# Computed electron affinity, minimum direct gap and ionisation energy across films that contain silicon

Set: 16 films that contain silicon. Quantities: electron affinity, minimum direct gap and ionisation energy. Source: PBE calculations in VASP 6.6.1. Geometry relaxation was done separately, using PBEsol.

\begin{tabular}{lrrrrr}
\hline
crystal & crystal structure & film & electron affinity (eV) & minimum direct gap (eV) & ionisation energy (eV) \\
\hline
SrSiN2(010) & P2\_1/c & 10.9 Å & 1.53 & 2.2 & 3.609 \\
BaAlSiH(11-20) & P3m1 & 10.8 Å & 3.21 & 0.8 & 3.706 \\
Si2Ge3Sn(010) & Imm2 & 18.2 Å, H-capped & 3.65 & 0.5 & 4.152 \\
Si3Sn(010) & Fmm2 & 19.2 Å, H-capped & 3.89 & 0.5 & 4.286 \\
Si5Sn(100) & I-4m2 & 7.9 Å, H-capped & 3.65 & 0.8 & 4.491 \\
Si3Ge2Sn(11-20) & P3m1 & 8.1 Å, H-capped & 3.38 & 1.2 & 4.569 \\
Si3GeSn2(11-20) & P3m1 & 8.3 Å, H-capped & 3.39 & 1.2 & 4.612 \\
Si5Ge(100) & Imm2 & 7.7 Å, H-capped & 3.53 & 1.2 & 4.716 \\
MgSiN2(110) & I-42d & 4.9 Å & 2.99 & 2.2 & 4.990 \\
SiC(110) & zinc blende & 15.4 Å, H-capped & 3.40 & 1.7 & 5.076 \\
ZnSiP2(11-20) & P3m1 & 7.5 Å & 4.65 & 1.0 & 5.158 \\
ZnSiN2(11-20) & R-3m & 5.6 Å & 4.18 & 1.1 & 5.273 \\
TiSiO4(001) & P2\_1 & 4.8 Å & 5.33 & 1.0 & 6.258 \\
SiGeO4(100) & Pmn2\_1 & 7.0 Å & 5.83 & 1.1 & 6.905 \\
LaNbSi2O8(100) & I-4m2 & 6.9 Å & 4.51 & 2.7 & 7.170 \\
HfSiO4(110) & I4\_1/amd & 4.6 Å & 3.80 & 4.0 & 7.835 \\
\hline
\end{tabular}

- A larger electron affinity usually goes with a higher ionisation energy in this table.
- Compare Si2Ge3Sn(010) and MgSiN2(110). Si2Ge3Sn(010) has the larger electron affinity, 3.65 eV against 2.99 eV. Its ionisation energy, 4.152 eV, is still lower than the 4.990 eV of MgSiN2(110).
- Group 1: the 4 crystals that contain oxygen, mean electron affinity 4.87 eV. Group 2: all others, mean electron affinity 3.45 eV.